### A look at gap between filled and empty levels and maximum atomic spin moment in point defects in crystals that contain sulfur

For 17 point defects in crystals that contain sulfur, the gap between filled and empty levels and maximum atomic spin moment listed here come from calculations with HSE06, carried out in VASP 6.6.1. Before these calculations, the crystal structures had been relaxed with a different method, r2SCAN.

| crystal | crystal structure | defect | gap between filled and empty levels (eV) | max. spin moment of an atom (μB) |
|---|---|---|---|---|
| HfSn3S8 | R-3m | middle pair of P dopants, cell of 48 atoms | 0.984 | 0.31 |
| In2S3 | R-3c | As-doped, cell of 30 atoms | 0.600 | 0.33 |
| Mg5ZnS6 | C2/m | Mg-on-S antisite (next to 6 Mg), cell of 24 atoms | 0.000 | 0.00 |
| ZnCd5Se2S4 | Cm | Cd vacancy (site 4 of 5), cell of 23 atoms | 0.000 | 0.33 |
| ZnAg2SiS4 | Pc | As-doped, cell of 32 atoms | 1.088 | 0.29 |
| CdCu2SiS4 | Pmn2_1 | As-doped, cell of 32 atoms | 0.632 | 0.22 |
| VSO5 | P4/n | O vacancy (1-fold site), cell of 27 atoms | 2.117 | 2.11 |
| Sn3Se5S | – | P-doped, sheet, cell of 27 atoms | 0.278 | 0.20 |
| Tl2SnAs2S6 | P-3 | Pb-doped, cell of 33 atoms | 0.135 | 0.11 |
| Mg8Se5S3 | R3m | 11.1% As | 1.458 | 0.34 |
| Cu2ZnSnS4 | I-4 | Co-doped, cell of 32 atoms | 1.345 | 2.50 |
| SnS2 | Fd-3m | 25% Fe | 0.697 | 2.50 |
| CsLaS2 | R-3m | As-doped, cell of 28 atoms | 1.005 | 0.34 |
| CdCu2GeS4 | Pmn2_1 | Br-doped, cell of 32 atoms | 0.732 | 0.25 |
| CdHgS2 | R3m | As-doped, cell of 28 atoms | 0.239 | 0.17 |
| MgZn4S5 | R3m | 6.67% P | 1.066 | 0.33 |
| La3SO3 | R-3 | Sb-doped, cell of 28 atoms | 0.446 | 0.03 |

Broadly speaking, a larger maximum atomic spin moment goes hand in hand with a larger gap between filled and empty levels in this table. The trend does not always hold. The Cd vacancy in ZnCd5Se2S4 has a larger maximum atomic spin moment than As-doped CdCu2SiS4 (0.33 μB against 0.22 μB), yet its gap between filled and empty levels is smaller: 0.000 eV compared with 0.632 eV. Also at odds with the trend are SnS2 with 25% Fe and As-doped ZnAg2SiS4. The maximum atomic spin moment of SnS2 with 25% Fe is larger (2.50 μB against 0.29 μB for As-doped ZnAg2SiS4), and yet As-doped ZnAg2SiS4 shows a gap between filled and empty levels of 1.088 eV while that of SnS2 with 25% Fe is 0.697 eV, so it is SnS2 with 25% Fe whose gap between filled and empty levels is smaller.